### Computed mean nearest-neighbour distance and density across crystals that contain cobalt

Table of mean nearest-neighbour distance and density, calculated with PBEsol in VASP 6.6.1, covering 10 crystals that contain cobalt. Unlike the other columns, the mean atomic mass follows from the formula alone.

| crystal | mean atomic mass (u) | mean nearest-neighbour distance (Å) | density (g/cm³) |
|---|---|---|---|
| LaYCd4Co4As4 (Pm) | 87 | 2.527 | 8.10 |
| TaNbCo4 (R-3m) | 85 | 2.479 | 11.58 |
| MgCoTe2 (P-4m2) | 85 | 2.543 | 5.13 |
| CeGa2Co2 (I4/mmm) | 79 | 2.488 | 8.33 |
| MnCoSb (I-4m2) | 79 | 2.494 | 8.20 |
| MnCo6Pt (Fm-3m) | 75 | 2.513 | 11.16 |
| Fe5Co2Ni3 (P4/mmm) | 57 | 2.473 | 8.84 |
| AlCo3 (Cu3Au type) | 51 | 2.494 | 7.72 |
| FeCoS2 (R-3m) | 45 | 2.316 | 5.74 |
| CoNiSi2 (P2_1/m) | 43 | 2.254 | 6.21 |

Of all entries, MgCoTe2 shows the largest mean nearest-neighbour distance (2.543 Å) and CoNiSi2 the smallest (2.254 Å). On the whole, crystals with a higher mean atomic mass also have a larger mean nearest-neighbour distance, though not without exception. TaNbCo4 goes against this: its mean atomic mass is higher than that of MnCo6Pt (85 u against 75 u), yet its mean nearest-neighbour distance of 2.479 Å is smaller than the 2.513 Å of MnCo6Pt.